This table summarises the change in volume per atom, distance to the site's neighbours and maximum atomic spin moment of 9 point defects in crystals that contain nitrogen. The values are not measured but were calculated with r2SCAN in the unnamed code.

```
crystal       crystal structure                      defect  change in volume (%)  mean distance to neighbours (Å)  max. spin moment of an atom (μB)
Y2ScInN4                     Cm                      25% Ba                  7.20                            2.635                             0.354
MnCN2                      R-3m   P-doped, cell of 32 atoms                  3.96                            1.614                             4.380
Hf3N4                     I-43d  Ir-doped, cell of 28 atoms                  1.38                            2.310                             0.411
Li4HN                    I4_1/a   C-doped, cell of 60 atoms                  1.37                            2.137                             0.484
HfNF               half-Heusler   Y-doped, cell of 48 atoms                  1.34                            2.322                             0.112
LiH3C3N3ClO3                R3m   S-doped, cell of 56 atoms                  0.79                            2.092                             0.518
AlIn2BN4                    I-4  Cd-doped, cell of 40 atoms                  0.06                            2.258                             0.110
GaN                 zinc blende  Ni-doped, cell of 32 atoms                 -0.22                            1.943                             1.750
Ca2NiN2                  I4/mmm   O-doped, cell of 30 atoms                 -0.71                            1.861                             1.124
```

In general, the distance to the site's neighbours decreases as the maximum atomic spin moment increases, although the correspondence is not strict. Y2ScInN4 with 25% Ba departs from this trend. Its maximum atomic spin moment is larger than that of Cd-doped AlIn2BN4 (0.354 μB against 0.110 μB), yet its distance to the site's neighbours is larger (2.635 Å against 2.258 Å). P-doped MnCN2 stands at the upper end of the range, with a maximum atomic spin moment of 4.380 μB, and Cd-doped AlIn2BN4 at the lower end, with 0.110 μB.